Formation energy, maximum zone-centre phonon frequency without LO shift and mean nearest-neighbour distance of crystals that contain niobium

Calculated formation energy, maximum zone-centre phonon frequency without LO shift and mean nearest-neighbour distance are given for 17 crystals that contain niobium. The calculations were done with SevenNet-0+D3(BJ) in SevenNet. The mean atomic mass is fixed by the formula. It is not obtained from the calculations.

| crystal | mean atomic mass (u) | formation energy (eV/atom) | max. phonon at Γ, no LO shift (cm⁻¹) | mean nearest-neighbour distance (Å) |
|---|---|---|---|---|
| KLiTaNbSe6 (R3) | 79 | −0.7540 | 278 | 2.544 |
| Sr2NbBiO6 (Amm2) | 57 | −2.3894 | 804 | 2.045 |
| Ca2NbBiO6 (Amm2) | 48 | −2.3968 | 818 | 2.017 |
| KNbO3 (cubic perovskite) | 36 | −2.5311 | 470 | 2.185 |
| ScNbPb2O6 (P4/mmm) | 65 | −2.3031 | 735 | 2.159 |
| KLiNb2O6 (R3) | 33 | −2.4839 | 884 | 1.999 |
| Nb4Cu2O11 (C2/m) | 40 | −2.0751 | 844 | 1.899 |
| NbTlO4 (P2/c) | 60 | −1.8330 | 755 | 1.976 |
| NbAlPb2O6 (Pmm2) | 63 | −2.1770 | 679 | 2.028 |
| TaNbAl2O8 (Cm) | 38 | −2.9011 | 923 | 1.874 |
| Na2Nb4O11 (C2/m) | 35 | −2.4809 | 946 | 1.919 |
| Ba2LaNbO6 (C2/m) | 60 | −3.0934 | 735 | 2.199 |
| MgNb2O6 (P2_12_12) | 34 | −2.6629 | 838 | 1.938 |
| NbPb2BiO6 (Amm2) | 81 | −1.6780 | 758 | 2.074 |
| KLiTaNbS6 (R3) | 51 | −1.0382 | 478 | 2.381 |
| LiNbS3 (R3c) | 39 | −1.0315 | 451 | 2.343 |
| LaNbGe2O6 (Amm2) | 47 | −2.1928 | 789 | 1.931 |

- The mean nearest-neighbour distance ranges from 1.874 Å for TaNbAl2O8 to 2.544 Å for KLiTaNbSe6.
- When the crystals are compared, a higher maximum zone-centre phonon frequency without LO shift is usually matched by a smaller mean nearest-neighbour distance.
- Sr2NbBiO6 is an exception. Its maximum zone-centre phonon frequency without LO shift is higher than that of NbTlO4 (804 cm⁻¹ against 755 cm⁻¹). Yet its mean nearest-neighbour distance, 2.045 Å, is larger than that of NbTlO4, 1.976 Å.
- KLiNb2O6 and LaNbGe2O6 form a further exception. Maximum zone-centre phonon frequency without LO shift: 884 cm⁻¹ for KLiNb2O6, 789 cm⁻¹ for LaNbGe2O6. So the higher maximum zone-centre phonon frequency without LO shift belongs to KLiNb2O6. Mean nearest-neighbour distance: 1.999 Å for KLiNb2O6, 1.931 Å for LaNbGe2O6. Against the tendency, the mean nearest-neighbour distance of KLiNb2O6 is larger.